This table covers 9 point defects in crystals that contain oxygen. For each of them it gives the maximum shift of a host atom, defect formation energy and density of states near the Fermi level. The values come from PBEsol calculations run in Quantum ESPRESSO.

\begin{tabular}{lrrrrr}
\hline
crystal & crystal structure & defect & max. shift of a host atom (Å) & defect formation energy (eV) & DOS within 0.4 eV of the Fermi level (states/eV per atom) \\
\hline
VO2 & P4\_2/mnm & B interstitial, cell of 25 atoms & 0.317 & -1.857 & 0.4 \\
TiRu3O8 & R-3 & H interstitial, cell of 25 atoms & 0.247 & -0.840 & 0.6 \\
CrO2 & P4\_2/mnm & Cr vacancy, cell of 23 atoms & 0.225 & 0.372 & 0.4 \\
Zr4O & Pm-3m & Zr vacancy (14-fold site), cell of 39 atoms & 0.078 & 0.863 & 0.8 \\
HfWO5 & Pm & W interstitial, cell of 29 atoms & 0.730 & 1.900 & 0.3 \\
BaSrNb2O6 & P4/mmm & Nb vacancy, cell of 29 atoms & 0.333 & 2.808 & 0.1 \\
IrO2 & Cmmm & O vacancy (site 1 of 2), +1\% biaxial strain in the (110) plane, cell of 23 atoms & 0.086 & 3.674 & 0.5 \\
TaVO4 & Cmmm & Ta vacancy, cell of 23 atoms & 0.274 & 4.431 & 0.3 \\
Sr2TiNbO6 & P4/mmm & O vacancy (next to 2 Ti), cell of 29 atoms & 0.144 & 6.069 & 0.3 \\
\hline
\end{tabular}

In most pairs of crystals, the one with the larger maximum shift of a host atom has the lower density of states near the Fermi level. An exception appears with the B interstitial in VO2 and the O vacancy in Sr2TiNbO6. With 0.317 Å, the B interstitial in VO2 has the larger maximum shift of a host atom, while the O vacancy in Sr2TiNbO6 has 0.144 Å. The density of states near the Fermi level of the B interstitial in VO2, 0.4 states/eV per atom, is higher than the 0.3 states/eV per atom of the O vacancy in Sr2TiNbO6. Sorted by density of states near the Fermi level, the table starts with the Nb vacancy in BaSrNb2O6 at 0.1 states/eV per atom. It ends with the Zr vacancy in Zr4O at 0.8 states/eV per atom.

Each defect is neutral. Its energy counts exchanged atoms against the pure elements.